# Crystals of three elements, calculated densities of states near the Fermi level

The table lists densities of states near the Fermi level for 12 crystals of three elements, calculated with LDA in Elk. Structural relaxation used a different method, PBEsol. The column of mean atomic mass follows directly from each formula.

```
crystal  structure  DOS within 0.2 eV of the Fermi level (states/eV per atom)  mean atomic mass (u)
InNiCu        P3m1                                                       0.47                 79.02
Hg2AsBr       P3m1                                                       0.14                139.00
Ga2PN       P4/mmm                                                       0.40                 46.11
TiMoN         P3m1                                                       0.40                 52.61
TaNbN2        Pmm2                                                       0.07                 75.47
ScAl2P3      P-6m2                                                       0.20                 31.97
In2PN       P4/mmm                                                       0.41                 68.66
TaNbC2       P-3m1                                                       0.45                 74.47
TiMoN2        R-3m                                                       0.54                 42.96
Al2PN       P4/mmm                                                       0.14                 24.74
TiVAl2      P4/mmm                                                       0.78                 38.19
Zr2HfN3       Immm                                                       0.32                 67.16
```

Here density of states near the Fermi level says little about mean atomic mass. Density of states near the Fermi level ranges from 0.07 states/eV per atom for TaNbN2 to 0.78 states/eV per atom for TiVAl2.